Using LAK in VASP, we calculated the maximum atomic spin moments of 14 crystals that contain bismuth, and the results are listed below. Before these calculations, the crystal structures were relaxed with r2SCAN. The mean atomic mass is not a calculated result. It follows directly from the formula.

| crystal | mean atomic mass (u) | max. spin moment of an atom (μB) |
|---|---|---|
| Cr3NiBi4 (P-3m1) | 131 | 3.71 |
| RuBiO3 (cubic perovskite) | 72 | 0.86 |
| LaFeBi2O6 (R3) | 71 | 4.12 |
| FeRuBi2O6 (C2/m) | 67 | 4.08 |
| FeRuBi2O6 (Cm) | 67 | 4.11 |
| BiFeO3 (R3c) | 63 | 4.02 |
| MnFeBi2O6 (R-3) | 62 | 3.70 |
| CrBiO3 (R3c) | 62 | 2.79 |
| TiFeBi2O6 (R-3) | 62 | 3.69 |
| TiFePbBiO6 (Imm2) | 62 | 4.06 |
| ScFeBi2O6 (R-3) | 61 | 4.16 |
| KRu2BiO6 (Imm2) | 55 | 1.42 |
| Sr2FeBiO6 (P4/mmm) | 54 | 4.00 |
| ScMnFeBiO6 (R3) | 46 | 3.69 |

For these crystals, maximum atomic spin moment and mean atomic mass do not follow each other in any clear way. For maximum atomic spin moment, the extremes are ScFeBi2O6 (4.16 μB), with the largest value, and RuBiO3 (0.86 μB), with the smallest value.